The table lists maximum gap near the Fermi level and change in volume per atom for 11 point defects in crystals that contain selenium. All values were calculated with rev-vdW-DF2 in VASP.

| crystal | crystal structure | defect | max. gap near the Fermi level (eV) | change in volume (%) |
|---|---|---|---|---|
| Ge2SeS | Pmn2_1 | 12.5% Li | 0.298 | -4.71 |
| Mo2SeS3 | P3m1 | Cl-doped, cell of 24 atoms | 0.540 | -1.16 |
| WMoSe4 | P-6m2 | As-doped, cell of 24 atoms | 0.570 | -0.88 |
| SbSeI | Pnma | 12.5% Te | 0.804 | -0.64 |
| WTeSe | Pnnm | Sb-doped, cell of 24 atoms | 0.690 | -0.50 |
| SiSe2 | Ibam | As-doped, cell of 36 atoms | 0.757 | -0.46 |
| W4Te7Se | Pm | Mo-doped, cell of 24 atoms | 0.769 | -0.06 |
| Sb2TeSe2 | R3m | 14.3% Bi | 0.287 | 0.35 |
| ZrSe2 | CdI2 type | Sb-doped, cell of 27 atoms | 0.296 | 0.36 |
| W4Se5S3 | Pm | 12.5% Ta | 0.720 | 0.46 |
| W2Mo2Se7S | P3m1 | Ta-doped, cell of 36 atoms | 0.321 | 0.49 |

In this table the maximum gap near the Fermi level neither rises nor falls with the change in volume per atom in any clear way. The maximum gap near the Fermi level ranges from 0.287 eV for Sb2TeSe2 with 14.3% Bi to 0.804 eV for SbSeI with 12.5% Te.